# Summary of computed distance to the site's neighbours, maximum gap near the Fermi level and substitution energy for point defects in crystals that contain zirconium

The table lists the distance to the site's neighbours, maximum gap near the Fermi level and substitution energy of 12 point defects in crystals that contain zirconium, calculated with r2SCAN+D3(BJ) in the unnamed plane-wave code.

\begin{tabular}{lrrrrr}
\hline
crystal & crystal structure & defect & mean distance to neighbours (Å) & max. gap near the Fermi level (eV) & substitution energy (eV) \\
\hline
ZrHf2S6 & P-3m1 & Cl-doped, cell of 36 atoms & 2.6735 & 1.13 & -0.20 \\
ZrTiSe2S2 & P3m1 & Br-doped, cell of 24 atoms & 2.7092 & 0.30 & -0.20 \\
ZrPdSn & half-Heusler & P-doped, cell of 24 atoms & 2.6364 & 0.59 & 0.58 \\
ZrSO & P4/nmm & Lu-doped, cell of 24 atoms & 2.2524 & 1.39 & 0.72 \\
ZrGeTe4 & Cmc2\_1 & Sb-doped, cell of 36 atoms & 2.9188 & 0.37 & 0.95 \\
ZrSnS4 & P-3m1 & Ti-doped, cell of 24 atoms & 2.4599 & 0.92 & 1.12 \\
ZrI2Cl2 & P2/c & S-doped, cell of 30 atoms & 2.4179 & 1.41 & 2.07 \\
ZrSeS & C2/m & P-doped, cell of 36 atoms & 2.5490 & 0.79 & 2.83 \\
Ba2ZrTiO6 & Fm-3m & Cl-doped, cell of 40 atoms & 2.3480 & 2.74 & 4.02 \\
Ba2ZrO4 & I4/mmm & Cs-doped, cell of 35 atoms & 3.0495 & 3.62 & 4.82 \\
Sr2ZrHfO6 & I4/m & H-doped, cell of 30 atoms & 2.1337 & 4.48 & 6.57 \\
ZrO2 & P4\_2/nmc & Re-doped, cell of 48 atoms & 1.9871 & 2.13 & 8.50 \\
\hline
\end{tabular}

A tendency was seen for the substitution energy to be higher in crystals with a larger maximum gap near the Fermi level. The trend was broken by Cl-doped ZrHf2S6 and Sb-doped ZrGeTe4: although the maximum gap near the Fermi level was larger for Cl-doped ZrHf2S6 (1.13 eV) than for Sb-doped ZrGeTe4 (0.37 eV), the substitution energy of Cl-doped ZrHf2S6 was lower, at -0.20 eV against 0.95 eV. For the 5 crystals that contain oxygen, the substitution energy averaged 4.93 eV. The other crystals averaged 1.02 eV. All defects were neutral, and their energies refer to atoms exchanged with the pure elements.